### Calculated minimum direct gaps for a set of crystals of four elements

The following table presents the minimum direct gaps of 13 crystals of four elements, as calculated with DD-r2SCANH using VASP. Prior to these calculations, the structures were relaxed with r2SCAN. The column for mean atomic mass is derived from the composition of each crystal rather than from the calculations.

| crystal | structure | minimum direct gap (eV) | mean atomic mass (u) |
|---|---|---|---|
| LiAlC2O6 | R-3 | 9.5 | 15.39 |
| ZrSi3Ge2N8 | Cc | 5.2 | 30.91 |
| Ba2HfTiO6 | Fm-3m | 4.6 | 59.70 |
| Ba2ZrTiO6 | Fm-3m | 4.5 | 50.97 |
| K2TaNbO6 | Cm | 4.4 | 44.80 |
| Ba2ZrTiO6 | P4/mmm | 3.8 | 50.97 |
| Ca2CdSe2F2 | P-4m2 | 3.8 | 55.50 |
| TiSi2GeO8 | Pm | 3.7 | 25.39 |
| ScAl2GaN4 | P2/m | 3.3 | 28.08 |
| Cd2HgC3N6 | C2/m | 3.2 | 45.46 |
| SrMg2AsP | P3m1 | 3.0 | 48.43 |
| Sc2In2BN5 | R3m | 2.4 | 40.04 |
| AlGa2InP4 | P-42m | 2.3 | 50.64 |

- Of all the entries, LiAlC2O6 shows the largest minimum direct gap (9.5 eV), while AlGa2InP4 shows the smallest minimum direct gap (2.3 eV).
- Within this table, the minimum direct gap and the mean atomic mass show no clear relation to each other.
- A comparison of averages gives a mean minimum direct gap of 5.1 eV for the 6 crystals that contain oxygen, against 3.3 eV for all other entries.